The table lists the calculated maximum gap near the Fermi level and substitution energy of 9 carbon-doped crystals, obtained with LDA in GPAW.

| crystal | crystal structure | defect | max. gap near the Fermi level (eV) | substitution energy (eV) |
|---|---|---|---|---|
| GeSe | – | C-doped, sheet, cell of 32 atoms | 0.876 | 3.5 |
| Ge5SnN8 | R-3m | C-doped, cell of 28 atoms | 1.026 | 3.4 |
| Al3As2P | Imm2 | C-doped, cell of 30 atoms | 1.154 | 2.3 |
| Al4AsP3 | Amm2 | C-doped, −1.2% biaxial strain in the (001) plane, cell of 32 atoms | 1.255 | 2.0 |
| Ge3N4 | P31c | C-doped, cell of 28 atoms | 1.537 | 3.5 |
| Ge2SiN4 | Pm | C-doped, cell of 28 atoms | 2.039 | 3.6 |
| Si5GeN8 | Pm | C-doped, cell of 42 atoms | 2.756 | 4.2 |
| Si9Ge3N16 | P1 | C-doped, cell of 28 atoms | 3.155 | 4.2 |
| MgSiN2 | Pna2_1 | C-doped, cell of 32 atoms | 3.418 | 4.8 |

In the table, the largest maximum gap near the Fermi level belongs to C-doped MgSiN2 (3.418 eV) and the smallest maximum gap near the Fermi level to C-doped GeSe (0.876 eV). Crystals with a larger maximum gap near the Fermi level tend to have a higher substitution energy. One exception is C-doped Al4AsP3, whose maximum gap near the Fermi level (1.255 eV) is larger than that of C-doped GeSe (0.876 eV) while its substitution energy (2.0 eV) is lower than that of C-doped GeSe (3.5 eV). The mean maximum gap near the Fermi level is 2.842 eV for the 4 crystals that contain silicon and 1.170 eV for the others. The defects are neutral, and their energies refer to atoms exchanged with the pure elements.